The table below gives the volume per atom, maximum atomic spin moment and band gap on the k-point mesh of 8 crystals of space group C222_1 that contain oxygen, as calculated with PBE+U in VASP. A gap below 0.1 eV counts as zero. The mean atomic mass is not a result of the calculations but follows directly from the formula.

```
crystal      mean atomic mass (u)  volume per atom (Å³)  max. spin moment of an atom (μB)  gap on the k-point mesh (eV)
Rb2NiSi2O6                  34.71                  15.8                              1.79                          3.58
Rb2CoSi2O6                  34.73                  15.9                              2.70                          3.25
K2CoSi2O6                   26.30                  15.0                              2.70                          3.19
K2FeSi2O6                   26.02                  15.6                              3.71                          2.67
Rb2CoGe2O6                  42.83                  17.1                              2.69                          2.15
Mn2Si2Pb2O9                 48.30                  14.5                              3.87                          0.99
ZnCrCu2O4                   38.56                  13.9                              2.16                          0.86
V2Cu4O7                     36.00                  14.2                              0.00                          0.83
```

A tendency can be seen for the band gap on the k-point mesh to be larger where the volume per atom is larger. An exception is seen with Rb2CoGe2O6 and Rb2NiSi2O6: Rb2CoGe2O6 has the larger volume per atom (17.1 Å³ against 15.8 Å³), yet its band gap on the k-point mesh (2.15 eV) is smaller than that of Rb2NiSi2O6 (3.58 eV). The largest volume per atom in the table is found for Rb2CoGe2O6 (17.1 Å³), and the smallest for ZnCrCu2O4 (13.9 Å³). For the 3 crystals that contain rubidium, the mean volume per atom is 16.3 Å³. For the remaining ones, it is 14.6 Å³.